Table of crystals that contain titanium with computed maximum atomic spin moment, degree of spin polarisation near the Fermi level and density of states near the Fermi level

We computed maximum atomic spin moment, degree of spin polarisation near the Fermi level and density of states near the Fermi level with PBEsol in SIESTA for 8 crystals that contain titanium, and the table gives the results. The geometries come from an earlier relaxation with LDA. The mean atomic mass simply comes from the formula and is not an output of the calculations.

```
crystal      structure  max. spin moment of an atom (μB)  degree of spin polarisation (%)  DOS within 0.2 eV of the Fermi level (states/eV per atom)  mean atomic mass (u)
TiIn2FeO6        P-6m2                             3.788                            33.78                                                       0.29                 42.93
TiMnIn2O6        P-6m2                             3.273                            12.41                                                       0.33                 42.84
TiIn2CoO6        P-6m2                             1.121                            61.62                                                       0.34                 43.24
HfTiNbO6          P3m1                             0.495                            94.20                                                       0.42                 46.14
TiVO4             Cmmm                             0.888                            97.05                                                       0.44                 27.13
TiFeNi4Pt2        Pmmm                             3.146                            41.35                                                       0.57                 91.08
Ti2Sn2Pb3C3        R3m                             1.864                            18.17                                                       0.61                 99.08
TiNbO4           P-4m2                             0.453                            81.56                                                       0.70                 34.13
```

The highest degree of spin polarisation near the Fermi level in the table belongs to TiVO4 (97.05 %), the lowest to TiMnIn2O6 (12.41 %). If you compare crystals two at a time, the one with the higher degree of spin polarisation near the Fermi level mostly has the smaller maximum atomic spin moment. The tendency does not hold for TiVO4 and TiNbO4. The degree of spin polarisation near the Fermi level is 97.05 % for TiVO4 and 81.56 % for TiNbO4, while the maximum atomic spin moment is 0.888 μB and 0.453 μB respectively, so the maximum atomic spin moment of TiVO4 is larger. Among the crystals that contain indium, 3 in number, the mean degree of spin polarisation near the Fermi level is 35.94 %. For the other crystals it is 66.47 %.